### Degree of spin polarisation near the Fermi level, maximum atomic spin moment and density of states near the Fermi level of crystals of space group C2/m

Calculations with PBE in SIESTA 5.4.2 provided the degree of spin polarisation near the Fermi level, maximum atomic spin moment and density of states near the Fermi level of the 8 crystals of space group C2/m in the table. The calculations used crystal structures that had been relaxed with PBEsol. It cannot be concluded from these calculations that all of the crystals can be made. Some have not been realized outside computation.

```json
[
  {"crystal": "Li2AlNiO4", "degree of spin polarisation (%)": 100.0, "max. spin moment of an atom (μB)": 0.8, "DOS within 0.2 eV of the Fermi level (states/eV per atom)": 0.247},
  {"crystal": "Nb3CrN4", "degree of spin polarisation (%)": 21.3, "max. spin moment of an atom (μB)": 2.2, "DOS within 0.2 eV of the Fermi level (states/eV per atom)": 0.496},
  {"crystal": "TaMnSi2Pb2", "degree of spin polarisation (%)": 27.2, "max. spin moment of an atom (μB)": 3.6, "DOS within 0.2 eV of the Fermi level (states/eV per atom)": 0.569},
  {"crystal": "NbMnSi2Pb2", "degree of spin polarisation (%)": 24.8, "max. spin moment of an atom (μB)": 3.6, "DOS within 0.2 eV of the Fermi level (states/eV per atom)": 0.590},
  {"crystal": "FeAgPd2O4", "degree of spin polarisation (%)": 25.2, "max. spin moment of an atom (μB)": 1.8, "DOS within 0.2 eV of the Fermi level (states/eV per atom)": 0.615},
  {"crystal": "TiMnSi2Pb2", "degree of spin polarisation (%)": 26.2, "max. spin moment of an atom (μB)": 3.7, "DOS within 0.2 eV of the Fermi level (states/eV per atom)": 0.663},
  {"crystal": "Fe5Ni2", "degree of spin polarisation (%)": 35.9, "max. spin moment of an atom (μB)": 2.4, "DOS within 0.2 eV of the Fermi level (states/eV per atom)": 0.911},
  {"crystal": "Ta2MnCrW2", "degree of spin polarisation (%)": 26.1, "max. spin moment of an atom (μB)": 0.9, "DOS within 0.2 eV of the Fermi level (states/eV per atom)": 1.132}
]
```

With 1.132 states/eV per atom, the density of states near the Fermi level of Ta2MnCrW2 is the highest in the set. With 0.247 states/eV per atom, that of Li2AlNiO4 is the lowest. No clear relation between the maximum atomic spin moment and the density of states near the Fermi level is apparent in this table.